Here we give the formation energies of 15 crystals that contain palladium. The values come from LDA calculations in GPAW. The mean atomic mass needs no calculation. The formula fixes it.

```
crystal,formation energy (eV/atom),mean atomic mass (u)
Ni3Pd (Pmm2),0.0944,70.62
Ni2Pd (CdI2 type),0.0925,74.60
NiPd (R-3m),0.0872,82.56
Pd3Ir (P-6m2),0.0838,127.87
Ag3Pd2 (P4/mmm),-0.0003,107.29
Au3Pd2 (P4/mmm),-0.0382,160.75
Ag3Pd (Cu3Au type),-0.0484,107.51
Cu3Pd2 (P4/mmm),-0.0928,80.70
AuPdSn8 (C222),-0.2053,125.31
Ag2PdSn (Pmmn),-0.2161,110.22
Li2PdH4 (I4/mmm),-0.4305,17.76
LaPdPb2 (P4/mmm),-0.4508,164.93
Zn3Pd2 (P4/mmm),-0.4600,81.80
Al2AuPd (Heusler),-0.6340,89.34
AlCuPd2 (P4/mmm),-0.6469,75.84
```

We see no clear link between the mean atomic mass and the formation energy in these data. Cu3Pd2 and Zn3Pd2 have nearly the same mean atomic mass: 80.70 u and 81.80 u. Their formation energy differs clearly, -0.0928 eV/atom against -0.4600 eV/atom.